## Films that contain arsenic: surface energy and mean nearest-neighbour distance

Here I have collected surface energy and mean nearest-neighbour distance for 10 films that contain arsenic. All values were calculated with MACE-MPA-0, using MACE 0.3.16.

```
crystal           crystal structure    film  surface energy (J/m²)  mean nearest-neighbour distance (Å)
GaIn2Sb2As(010)                Imm2  19.9 Å                  0.381                                 2.66
ZrHfAs4(100)                 Pmn2_1   3.6 Å                  0.939                                 2.62
NbAs(100)                    I4_1md   8.6 Å                  2.073                                 2.59
TaNbAs4(010)                     Cm   8.4 Å                  1.562                                 2.57
Al2BiAs(11-20)                 P3m1   8.6 Å                  0.297                                 2.54
Ga2SbAs(11-20)                 P3m1   6.3 Å                  0.384                                 2.51
Ga3In2As5(11-20)                R3m   6.2 Å                  0.489                                 2.50
PtAs2(10-11)                  P-3m1   7.8 Å                  0.383                                 2.49
FeAgAs(001)                  P4/nmm  18.0 Å                  0.552                                 2.47
Ga2AsP(100)                  Pmn2_1   3.9 Å                  0.590                                 2.35
```

Knowing the mean nearest-neighbour distance of a crystal here says little about its surface energy. The largest mean nearest-neighbour distance in the table belongs to GaIn2Sb2As(010) (2.66 Å), the smallest to Ga2AsP(100) (2.35 Å).